Calculated mean nearest-neighbour distance and density of crystals that contain copper

We look at the mean nearest-neighbour distance and density of 10 crystals that contain copper. The numbers are calculated, not measured. The method is PET-MAD-S 1.6, and the program is UPET 0.3.1.

```
crystal      structure  mean nearest-neighbour distance (Å)  density (g/cm³)
In2Cu3Bi          Amm2                                2.645            8.948
Cu2HgGeTe4         I-4                                2.610            6.553
CuAgHgSnTe4         C2                                2.667            6.457
ZnCu2GeTe4         I-4                                2.582            5.905
ScIn2Cu3O6        C2/m                                1.912            5.816
Cu3I2Br             Cc                                2.511            5.664
GaCuSe2         Pmn2_1                                2.376            5.477
GaCuTeS             Cc                                2.369            5.367
CuAgBr2          P-4m2                                2.514            5.267
ZnCu2GeS4           P1                                2.264            4.397
```

Crystals with a higher density mostly have a larger mean nearest-neighbour distance as well. This is a tendency, not a strict rule. One exception is ScIn2Cu3O6 against CuAgBr2. ScIn2Cu3O6 has the higher density (5.816 g/cm³ against 5.267 g/cm³). Yet its mean nearest-neighbour distance is smaller: 1.912 Å against 2.514 Å.

The density is highest for In2Cu3Bi (8.948 g/cm³). It is lowest for ZnCu2GeS4 (4.397 g/cm³). ZnCu2GeTe4 and ScIn2Cu3O6 have nearly the same density: 5.905 g/cm³ and 5.816 g/cm³. Their mean nearest-neighbour distance differs clearly: 2.582 Å against 1.912 Å.

Calculations of this kind do not show whether all of these crystals can be made. Some of them exist only on paper.